# Calculated electron affinity, band gap and mean nearest-neighbour distance of films with (001) faces that contain fluorine

Each row of the table below is one of 10 films with (001) faces that contain fluorine. The columns give the electron affinity, band gap and mean nearest-neighbour distance, which we calculated with r2SCAN in VASP 6.6.1.

```
crystal      crystal structure    film  electron affinity (eV)  band gap (eV)  mean nearest-neighbour distance (Å)
NaBF4(001)                Cmcm  13.7 Å                    0.87           8.90                                1.548
NaMgF3(001)               Pnma  10.7 Å                    1.56           6.86                                2.010
NaF(001)             rock salt  11.4 Å                    0.53           6.66                                2.283
MgF2(001)               rutile   4.5 Å                    1.37           6.55                                1.886
CaZnF4(001)             I4_1/a  11.0 Å                    2.88           5.76                                1.982
PbF2(001)             P4_12_12   6.0 Å                    1.67           4.59                                2.331
ZnF2(001)               rutile   6.3 Å                    3.79           4.47                                1.924
NaBiF6(001)              Fm-3m  13.0 Å                    6.80           3.64                                2.034
NaMoF6(001)              Fm-3m   4.2 Å                    5.33           0.69                                1.928
PdF2(001)               rutile   3.5 Å                    5.46           0.23                                1.926
```

Looking down the band gap column, we found the largest value for NaBF4(001) (8.90 eV) and the smallest for PdF2(001) (0.23 eV). The electron affinity and the band gap tended to move in opposite directions. Crystals whose electron affinity was larger mostly had a band gap that was smaller. The trend did not hold for every pair. NaBF4(001) had the larger electron affinity (0.87 eV against 0.53 eV), yet its band gap (8.90 eV) was larger than that of NaF(001) (6.66 eV).